# Results for crystals of space group F-43m that contain silver: density of states near the Fermi level and mean nearest-neighbour distance

The following table presents the density of states near the Fermi level and mean nearest-neighbour distance of 8 crystals of space group F-43m that contain silver, as calculated with PBE using GPAW 26.7.0.

```
crystal   DOS within 0.2 eV of the Fermi level (states/eV per atom)  mean nearest-neighbour distance (Å)
Ni2AgSn                                                        0.63                                2.696
AgAu2Sn                                                        0.28                                2.953
GaNiCuAg                                                       0.44                                2.617
NiCuAgBi                                                       0.36                                2.825
AlNiCuAg                                                       0.44                                2.611
InNiCuAg                                                       0.45                                2.718
AlCu2Ag                                                        0.28                                2.643
TiAlAgRu                                                       0.75                                2.711
```

In the present set, the density of states near the Fermi level offers no clear indication of the mean nearest-neighbour distance. The mean nearest-neighbour distance ranges from 2.611 Å for AlNiCuAg to 2.953 Å for AgAu2Sn.